## Computed volume per atom and density across crystals that contain tantalum

Using SIESTA with PBE, the volume per atom and density were calculated for 9 crystals that contain tantalum, and the table below gives the values. Unlike the other columns, the mean atomic mass is not calculated but follows directly from the formula.

```
crystal        structure  mean atomic mass (u)  volume per atom (Å³)  density (g/cm³)
TaWO5               Pmma                    64                  12.7             8.31
TiTaCo2Rh2Ru2       Pmmm                    94                  13.7            11.45
Ta2NbN3         P6_3/mmc                    83                  11.0            12.55
Ta2O5             I4/mmm                    63                  19.0             5.52
TaNbC2              P3m1                    74                  11.3            10.98
TaAlO4            Cmc2_1                    45                  12.2             6.15
Ta2SN               Amm2                   102                  14.2            11.92
TiTa2C3             C2/m                    74                  10.9            11.29
Ta3Mo              Fm-3m                   160                  17.6            15.09
```

At one end of the range lies Ta2O5, with a volume per atom of 19.0 Å³. At the other lies TiTa2C3, with 10.9 Å³. No clear relation between volume per atom and mean atomic mass appears in this table.